### The change in volume per atom, distance to the site's neighbours and substitution energy of germanium-doped crystals

What follows is a table of 13 germanium-doped crystals. For each, the change in volume per atom, distance to the site's neighbours and substitution energy come from calculations with PBEsol, carried out in the unnamed code.

```json
[
  {"crystal": "SiC", "crystal structure": "P3m1", "defect": "Ge-doped, cell of 70 atoms", "change in volume (%)": 2.236, "mean distance to neighbours (Å)": 2.184, "substitution energy (eV)": 4.07},
  {"crystal": "AlPt3", "crystal structure": "Cu3Au type", "defect": "Ge-doped, cell of 32 atoms", "change in volume (%)": 0.348, "mean distance to neighbours (Å)": 2.761, "substitution energy (eV)": 1.54},
  {"crystal": "Cr3Si", "crystal structure": "Pm-3n", "defect": "Ge-doped, cell of 32 atoms", "change in volume (%)": 0.536, "mean distance to neighbours (Å)": 2.523, "substitution energy (eV)": 0.91},
  {"crystal": "In8As5N3", "crystal structure": "I-4m2", "defect": "Ge-doped, cell of 32 atoms", "change in volume (%)": -0.031, "mean distance to neighbours (Å)": 2.621, "substitution energy (eV)": 0.87},
  {"crystal": "CoNiSi4", "crystal structure": "P4/nmm", "defect": "Ge-doped, cell of 48 atoms", "change in volume (%)": 0.525, "mean distance to neighbours (Å)": 2.557, "substitution energy (eV)": 0.70},
  {"crystal": "In4SbAsP2", "crystal structure": "Cm", "defect": "Ge-doped, cell of 32 atoms", "change in volume (%)": -1.375, "mean distance to neighbours (Å)": 2.610, "substitution energy (eV)": 0.69},
  {"crystal": "Al6Co3NiRu2", "crystal structure": "Pmmm", "defect": "Ge-doped, cell of 24 atoms", "change in volume (%)": 0.104, "mean distance to neighbours (Å)": 2.657, "substitution energy (eV)": 0.60},
  {"crystal": "Ta5Si3", "crystal structure": "I4/mcm", "defect": "Ge-doped, cell of 32 atoms", "change in volume (%)": 0.326, "mean distance to neighbours (Å)": 2.776, "substitution energy (eV)": 0.47},
  {"crystal": "In2Pt", "crystal structure": "antifluorite", "defect": "Ge-doped, cell of 24 atoms", "change in volume (%)": -1.078, "mean distance to neighbours (Å)": 2.639, "substitution energy (eV)": 0.34},
  {"crystal": "Pb3O4", "crystal structure": "Pbam", "defect": "Ge-doped, cell of 28 atoms", "change in volume (%)": -0.069, "mean distance to neighbours (Å)": 2.428, "substitution energy (eV)": 0.06},
  {"crystal": "Zr2InC", "crystal structure": "P6_3/mmc", "defect": "Ge-doped, cell of 32 atoms", "change in volume (%)": -1.216, "mean distance to neighbours (Å)": 3.201, "substitution energy (eV)": -0.34},
  {"crystal": "Ni3Cu3Sb2", "crystal structure": "P-4m2", "defect": "Ge-doped, cell of 32 atoms", "change in volume (%)": -1.570, "mean distance to neighbours (Å)": 2.577, "substitution energy (eV)": -0.39},
  {"crystal": "Nb3Sn", "crystal structure": "Pm-3n", "defect": "Ge-doped, cell of 32 atoms", "change in volume (%)": -1.012, "mean distance to neighbours (Å)": 2.852, "substitution energy (eV)": -0.47}
]
```

There is a general tendency in the table for a higher substitution energy to go along with a larger change in volume per atom. The tendency does not hold everywhere. Compared with Ge-doped Pb3O4, Ge-doped In4SbAsP2 has a higher substitution energy (0.69 eV against 0.06 eV) but a smaller change in volume per atom (-1.375 % against -0.069 %). Another case of this kind involves Ge-doped In8As5N3 and Ge-doped Ta5Si3. With a higher substitution energy of 0.87 eV against 0.47 eV for Ge-doped Ta5Si3, Ge-doped In8As5N3 might be expected to follow the tendency, yet its change in volume per atom of -0.031 % is smaller than the 0.326 % found for Ge-doped Ta5Si3. The 4 crystals that contain silicon have a mean change in volume per atom of 0.906 %, while the rest average -0.655 %. Compare Ge-doped CoNiSi4 and Ge-doped In4SbAsP2. Their substitution energy hardly differs, at 0.70 eV and 0.69 eV, while their change in volume per atom is clearly apart, at 0.525 % and -1.375 %.

All defects are treated as neutral, with energies given for atoms exchanged with the pure elements.